Formation energies across crystals of space group P3m1 that contain tellurium

The table below collects the formation energies for 6 crystals of space group P3m1 that contain tellurium, computed with PET-MAD-S 1.6 in UPET 0.3.1. Mean atomic mass is different: there is no calculation behind it, just the chemical formula. These are calculations, so they do not show whether every crystal here can be made. A few exist only on paper.

```
crystal      mean atomic mass (u)  formation energy (eV/atom)
Hg3Te2Se                      156                      -0.217
ZnCd3Hg2Te6                   131                      -0.445
Cd3Te2Se                      112                      -0.627
Zn3Te2Se                       88                      -0.664
Mg2Zn3BeTe6                    85                      -0.702
BeCdTeSe                       82                      -0.492
```

Broadly, crystals with a higher formation energy also have a higher mean atomic mass, though not every pair follows this. Not every pair fits. With -0.492 eV/atom, BeCdTeSe has a higher formation energy than Zn3Te2Se (-0.664 eV/atom), and still its mean atomic mass of 82 u is lower than that of Zn3Te2Se, 88 u. For Zn3Te2Se -0.664 eV/atom, Cd3Te2Se -0.627 eV/atom, Hg3Te2Se -0.217 eV/atom, where one element steps down a group, the formation energy increases from each crystal to the next. The 3 crystals that contain zinc have a mean formation energy of -0.604 eV/atom, and the rest a mean of -0.445 eV/atom. Nothing in the table has a formation energy above that of Hg3Te2Se, -0.217 eV/atom, or below that of Mg2Zn3BeTe6, -0.702 eV/atom.